# Selenium interstitials: defect formation energy and maximum shift of a host atom

The table lists the defect formation energy and maximum shift of a host atom of 7 selenium interstitials. All values were calculated with MACE-MPA-0 in MACE 0.3.16.

```
crystal    crystal structure                                                                     defect  defect formation energy (eV)  max. shift of a host atom (Å)
Zn2SeS                    Cm                                          Se interstitial, cell of 25 atoms                           2.4                           1.04
GaCu2BSe4                I-4                                          Se interstitial, cell of 33 atoms                           2.2                           0.83
Pb4Se3S               P4/mmm                                          Se interstitial, cell of 33 atoms                           1.3                           1.12
Zn2TeSe                 P3m1  Se interstitial, +3% biaxial strain in the (0001) plane, cell of 37 atoms                           1.7                           1.13
MgSc2Se4              spinel                                          Se interstitial, cell of 29 atoms                           1.0                           1.24
GaCuSeS           I2_12_12_1                                          Se interstitial, cell of 33 atoms                           2.4                           0.89
Y4TeSe2                 R-3m                                          Se interstitial, cell of 29 atoms                          −3.0                           0.15
```

Within this set, the maximum shift of a host atom does not follow the defect formation energy in any evident way. All defects are neutral. Their energies refer to atoms exchanged with the pure elements.